Calculations with PBE in GPAW 26.7.0 give the mean nearest-neighbour distance, band gap and surface energy of 9 films with (11-20) faces, collected in the table below.

```
crystal	crystal structure	film	mean nearest-neighbour distance (Å)	band gap (eV)	surface energy (J/m²)
ZnCdSe2(11-20)	R3m	4.2 Å	2.45	2.1	0.20
AlBAs2(11-20)	R3m	9.3 Å	2.17	0.4	0.52
Li3P(11-20)	P6_3/mmc	4.2 Å	2.42	0.8	0.58
Li3ZnSn(11-20)	R3m	6.8 Å	2.72	0.0	0.64
As(11-20)	R-3m	13.3 Å	2.46	0.0	0.66
AgAu(11-20)	R-3m	5.9 Å	2.82	0.0	0.91
Al(11-20)	hcp	7.1 Å	2.81	0.0	1.00
YGa2(11-20)	P6/mmm	4.2 Å	2.78	0.0	1.15
ZrS(11-20)	WC type	5.2 Å	2.59	0.0	1.55
```

Looking at mean nearest-neighbour distance alone, AgAu(11-20) leads with 2.82 Å, and AlBAs2(11-20) trails with 2.17 Å. As a rule, the mean nearest-neighbour distance falls as the band gap rises in this table. ZnCdSe2(11-20) and AlBAs2(11-20) go against this tendency. ZnCdSe2(11-20) has the larger band gap (2.1 eV against 0.4 eV), yet its mean nearest-neighbour distance is larger than that of AlBAs2(11-20): 2.45 Å compared with 2.17 Å.